## A computational survey of net spin moment per atom, density of states near the Fermi level and degree of spin polarisation near the Fermi level in crystals that contain magnesium

The table lists the net spin moment per atom, density of states near the Fermi level and degree of spin polarisation near the Fermi level of 6 crystals that contain magnesium, calculated at the r2SCAN+rVV10 level with VASP. All calculations were performed on structures previously relaxed at the PBE level.

```
crystal,net moment per atom (μB),DOS within 0.2 eV of the Fermi level (states/eV per atom),degree of spin polarisation (%)
MgFeO3 (R-3),0.40,0.59,100.00
Mg7Ti (Fm-3m),0.25,0.49,22.76
Mg7Mn (Fm-3m),0.53,0.56,27.61
MgFe2B2 (I4/mmm),0.57,0.42,11.72
Mg7V (Fm-3m),0.40,0.65,23.58
CeMgBiSb (P4/nmm),0.40,1.32,86.07
```

In general, the density of states near the Fermi level is higher where the degree of spin polarisation near the Fermi level is higher, although the relation is not strict. This tendency is not without exceptions. Although MgFeO3 has the higher degree of spin polarisation near the Fermi level (100.00 % against 23.58 % for Mg7V), its density of states near the Fermi level of 0.59 states/eV per atom is lower than that of Mg7V, 0.65 states/eV per atom. The density of states near the Fermi level ranges from 0.42 states/eV per atom for MgFe2B2 to 1.32 states/eV per atom for CeMgBiSb.